## Computed surface energy and electron affinity across films that contain bromine

For 14 films that contain bromine, the surface energy and electron affinity shown below come from calculations with PBEsol, run in SIESTA 5.4.2.

```
crystal,crystal structure,film,surface energy (J/m²),electron affinity (eV)
Li4BrCl3(11-20),R-3m,7.4 Å,0.42,1.35
TlSbPBr(11-20),R3m,6.0 Å,0.39,3.65
CaBr2(001),rutile,4.4 Å,0.29,2.05
RbBr(110),rock salt,4.8 Å,0.24,0.77
RbBrO3(11-20),R3m,9.2 Å,0.23,3.01
Cs3BrCl2(11-20),P-3m1,9.9 Å,0.23,0.68
TlBr(110),rock salt,13.9 Å,0.22,2.74
Cs2PtBr6(110),Fm-3m,7.5 Å,0.16,4.58
Cs2SnBrCl5(100),I4mm,11.1 Å,0.15,4.42
Cs2TiBr3Cl3(11-20),R3m,7.4 Å,0.11,4.51
RbZnBr3(10-10),P6_3/mmc,12.7 Å,0.11,2.17
Cs2SnI4Br2(110),Imm2,13.2 Å,0.09,4.99
CuAgBrCl(11-20),P3m1,7.9 Å,0.09,4.34
Rb2CuBr2Cl2(100),Cmce,8.1 Å,0.07,4.51
```

As a rule, the surface energy falls as the electron affinity rises in this table. The tendency has exceptions, among them Cs2PtBr6(110) and CuAgBrCl(11-20). Although the electron affinity of Cs2PtBr6(110) is larger, at 4.58 eV against 4.34 eV, its surface energy is higher: 0.16 J/m² against 0.09 J/m². Looking at electron affinity alone, Cs2SnI4Br2(110) leads with 4.99 eV, and Cs3BrCl2(11-20) trails with 0.68 eV.